For this table we took 10 crystals that contain magnesium and ran MACE-MPA-0 calculations in MACE 0.3.16 to get their elastic constant C44 and Debye temperature.

| crystal | C44 (GPa) | elastic Debye temperature (K) |
|---|---|---|
| Mg4CdTe5 (R3m) | 10.04 | 173.97 |
| Mg2AlCuTe4 (I-42m) | 21.51 | 202.07 |
| Mg3AsP (P-3m1) | 21.16 | 273.55 |
| Mg3Cd4O7 (R3m) | 16.11 | 300.40 |
| MgZnCd2O4 (P-4m2) | 40.20 | 314.60 |
| LiMg2Ag (Heusler) | 38.27 | 316.75 |
| MgTiGeSnO6 (R3) | 38.30 | 463.88 |
| MgSnN2 (R3m) | 46.55 | 464.89 |
| Mg2HfTiO6 (P4/mmm) | 48.54 | 547.62 |
| Mg4ZnO5 (I4/m) | 123.57 | 766.27 |

The highest elastic constant C44 in the table belonged to Mg4ZnO5 (123.57 GPa), and the lowest elastic constant C44 belonged to Mg4CdTe5 (10.04 GPa). When we lined up Debye temperature against elastic constant C44, the crystals with a higher Debye temperature mostly had a higher elastic constant C44 too, though not in every case. Take Mg3Cd4O7 and Mg2AlCuTe4. Mg3Cd4O7 had a higher Debye temperature (300.40 K vs. 202.07 K) but a lower elastic constant C44 (16.11 GPa vs. 21.51 GPa), which went against the trend.

Calculations like these did not tell us whether all of these crystals can be made, and some of them exist only on paper.